SIESTA was used with PW91 to calculate maximum atomic spin moment and maximum gap near the Fermi level. The calculations cover 15 point defects in crystals that contain nitrogen. The table below gives the results. The structures used here come from a prior relaxation with PBEsol.

```
crystal     crystal structure                                                                     defect  max. spin moment of an atom (μB)  max. gap near the Fermi level (eV)
BN                   wurtzite                                                 Hg-doped, cell of 36 atoms                              0.16                               4.407
Si5GeN8                    Pm                                 Si vacancy (site 4 of 5), cell of 27 atoms                              0.84                               2.904
Si3N4                    P31c                                 middle pair of C dopants, cell of 28 atoms                              0.59                               2.821
Ge2SiN4                    Cc                                 Ge vacancy (site 1 of 2), cell of 27 atoms                              0.65                               1.927
Al3BN4                  P-42m  H interstitial, +2.4% biaxial strain in the (001) plane, cell of 33 atoms                              0.25                               1.838
Si3Ge3N8                   Pm                                                                    6.25% O                              0.39                               1.725
Si2GeN4                    Cc                                                  C-doped, cell of 28 atoms                              0.50                               1.676
Ge3N4                   I-43d                                           F interstitial, cell of 29 atoms                              0.11                               1.670
AlGa2N3                    Cm                                          Al interstitial, cell of 37 atoms                              0.32                               1.251
ScInN2                   P3m1       In vacancy, −2% biaxial strain in the (0001) plane, cell of 35 atoms                              0.61                               1.078
InAlN2                   P3m1       Fe-doped, +1.6% biaxial strain in the (0001) plane, cell of 36 atoms                              3.87                               0.929
BaSrBrN                   R3m                                                  C-doped, cell of 28 atoms                              0.59                               0.717
Al3Ga2InN6               P3m1                                                 Pb-doped, cell of 36 atoms                              0.19                               0.578
SiGe2Sn3N8                 Pm                                                                    12.5% C                              0.57                               0.305
Sc3In2N5                 C2/m                                           N interstitial, cell of 31 atoms                              0.31                               0.219
```

No clear tendency links the maximum atomic spin moment to the maximum gap near the Fermi level in these data.